# Values of maximum atomic spin moment and gap between filled and empty levels calculated for point defects in crystals that contain silicon

The table lists the maximum atomic spin moment and gap between filled and empty levels of 8 point defects in crystals that contain silicon, calculated with r2SCAN in the unnamed plane-wave code. The crystal structures had been relaxed beforehand with PBEsol.

| crystal | crystal structure | defect | max. spin moment of an atom (μB) | gap between filled and empty levels (eV) |
|---|---|---|---|---|
| Si2SnO6 | C2 | In-doped, cell of 36 atoms | 0.1 | 0.00 |
| Ti2Pt2SiGe | P-4m2 | Pt-on-Ge antisite, −0.75% biaxial strain in the (001) plane, cell of 48 atoms | 0.2 | 0.00 |
| ZrHfSi2O8 | I-4m2 | Zr vacancy, cell of 47 atoms | 0.3 | 0.00 |
| TiSiN2O | Cc | N vacancy (next to 2 Si and 1 Ti), cell of 29 atoms | 0.3 | 0.59 |
| TiSi2Ge3N8 | Pm | C-doped, cell of 42 atoms | 0.4 | 1.23 |
| SiO2 | rutile | 6.25% N, +1% biaxial strain in the (001) plane | 0.6 | 1.55 |
| HfSiO4 | I4_1/a | Si vacancy, cell of 23 atoms | 0.7 | 1.25 |
| Si3GeO8 | C2 | Si vacancy (site 2 of 2), cell of 47 atoms | 0.7 | 0.77 |

Crystals with a larger maximum atomic spin moment tend to have a larger gap between filled and empty levels as well. The Si vacancy in Si3GeO8 is an exception: its maximum atomic spin moment is larger than that of SiO2 with 6.25% N (0.7 μB against 0.6 μB), yet its gap between filled and empty levels is smaller (0.77 eV against 1.55 eV).